We start with a table of 9 crystals that contain cadmium. Its columns show the mean nearest-neighbour distance, formation energy and density, each calculated with MACE 0.3.16 at the MACE-MPA-0 level.

| crystal | mean nearest-neighbour distance (Å) | formation energy (eV/atom) | density (g/cm³) |
|---|---|---|---|
| ZnCdPb10Te12 (C2/m) | 3.14 | -0.38 | 7.73 |
| TiCd (P4/nmm) | 2.87 | -0.06 | 6.92 |
| Cd2TeSe (R-3m) | 2.94 | -0.38 | 6.81 |
| ZnCd3O4 (Imm2) | 2.18 | -1.19 | 6.46 |
| CdO (R3m) | 2.23 | -1.14 | 6.25 |
| MgCdO2 (R-3m) | 2.22 | -1.95 | 6.05 |
| Cd2AsBr (P3m1) | 2.76 | -0.39 | 5.61 |
| CdTe (zinc blende) | 2.88 | -0.49 | 5.41 |
| ZnCd2SeS2 (I-4m2) | 2.50 | -0.67 | 4.76 |

Of the crystals in the table, ZnCdPb10Te12 has the largest mean nearest-neighbour distance, at 3.14 Å, and ZnCd3O4 has the smallest, at 2.18 Å. The mean nearest-neighbour distance and the formation energy tend to rise together in this table, although not without exception. Not every pair follows this. The formation energy of ZnCdPb10Te12 (-0.38 eV/atom) is lower than that of TiCd (-0.06 eV/atom), even though ZnCdPb10Te12 has a larger mean nearest-neighbour distance, 3.14 Å against 2.87 Å. The mean nearest-neighbour distance of CdO is 2.23 Å, very close to the 2.22 Å of MgCdO2. Their formation energy, on the other hand, is quite different, at -1.14 eV/atom and -1.95 eV/atom.